Below are 11 crystals that contain bismuth. The columns give their density and mean nearest-neighbour distance. These values come from rVV10 calculations in VASP 6.6.1. The mean atomic mass is not a calculated result. It follows from the formula.

```
crystal            density (g/cm³)  mean nearest-neighbour distance (Å)  mean atomic mass (u)
K2ZnCdBi2 (P-6m2)             5.16                                 3.17                112.32
InBiSe3 (R3m)                 6.57                                 2.85                112.14
InBiTe3 (R3m)                 6.78                                 3.08                141.32
Bi8Se3S (P3m1)                8.36                                 3.06                161.73
InBiS3 (R3m)                  5.59                                 2.71                 84.00
Bi2Te3 (R3m)                  7.22                                 3.16                160.15
Ga3GeBiTe7 (P3m1)             6.34                                 2.93                115.33
GeBi2Te2S2 (R3m)              6.47                                 2.90                115.70
GeBiSb3Se7 (P3m1)             5.95                                 2.89                 99.97
GeBi2Te4 (R3m)                6.92                                 3.08                143.00
In3GeBiTe7 (P3m1)             6.42                                 3.03                126.61
```

The mean atomic mass mostly grows with the mean nearest-neighbour distance. A few crystals may break this pattern. K2ZnCdBi2 and Bi8Se3S go against this tendency. K2ZnCdBi2 has the larger mean nearest-neighbour distance, 3.17 Å against 3.06 Å. Yet its mean atomic mass is lower, 112.32 u against 161.73 u. In the series InBiS3 2.71 Å, InBiSe3 2.85 Å, InBiTe3 3.08 Å, one element moves down its group. The mean nearest-neighbour distance increases every time.